Table of density and volume per atom for crystals of space group Pmmn

This table collects calculated density and volume per atom for 11 crystals of space group Pmmn. All values come from PBE calculations carried out in VASP.

| crystal | density (g/cm³) | volume per atom (Å³) |
|---|---|---|
| MgZn | 4.028 | 18.5 |
| AgPt | 15.194 | 16.6 |
| TaMn | 12.436 | 15.7 |
| CsNa2BO3 | 3.750 | 15.0 |
| Pd4SiGe | 9.771 | 14.9 |
| AlCo | 5.838 | 12.2 |
| BSbN2 | 5.481 | 12.2 |
| HfNbN2 | 11.121 | 11.2 |
| HfTaN2 | 14.394 | 11.2 |
| ZnCu2O3 | 6.128 | 10.9 |
| HfVN2 | 10.505 | 10.2 |

The volume per atom and the density show no clear relation in this table. Density is the mean atomic mass divided by the volume per atom. With mass in u and volume in Å³, multiplying the quotient by 1.6605 gives the density in g/cm³. A mean density of 12.007 g/cm³ is found for the 3 crystals that contain hafnium, and one of 7.828 g/cm³ for the remainder.